Calculated elastic constant C44, mean nearest-neighbour distance, elastic constant C11 and elastic constant C12 for crystals of space group Fm-3m

This page collects calculated elastic constant C44, mean nearest-neighbour distance, elastic constant C11 and elastic constant C12 for 8 crystals of space group Fm-3m. The calculations used MACE-MPA-0+D3(BJ) in MACE.

| crystal | C44 (GPa) | mean nearest-neighbour distance (Å) | C11 (GPa) | C12 (GPa) |
|---|---|---|---|---|
| BaSrTi2O6 | 122 | 2.146 | 318.37 | 112.72 |
| Ba2TiSnO6 | 105 | 2.173 | 278.61 | 92.75 |
| Ba2ZrTiO6 | 94 | 2.191 | 285.80 | 97.67 |
| BaSrHf2O6 | 90 | 2.248 | 332.88 | 85.19 |
| Sr2ScNbO6 | 78 | 2.182 | 300.22 | 77.52 |
| BaSrZr2O6 | 75 | 2.276 | 316.06 | 80.66 |
| Ba2ZrPdO6 | 64 | 2.217 | 255.06 | 84.14 |
| Cs2TeI6 | 8 | 3.228 | 18.02 | 10.38 |

The largest mean nearest-neighbour distance in the table belongs to Cs2TeI6, at 3.228 Å. The smallest belongs to BaSrTi2O6, at 2.146 Å. Crystals with a larger mean nearest-neighbour distance mostly have a lower elastic constant C44. Ba2ZrTiO6 breaks the pattern when set beside Sr2ScNbO6. Its mean nearest-neighbour distance is larger (2.191 Å against 2.182 Å). Its elastic constant C44, however, is higher (94 GPa against 78 GPa).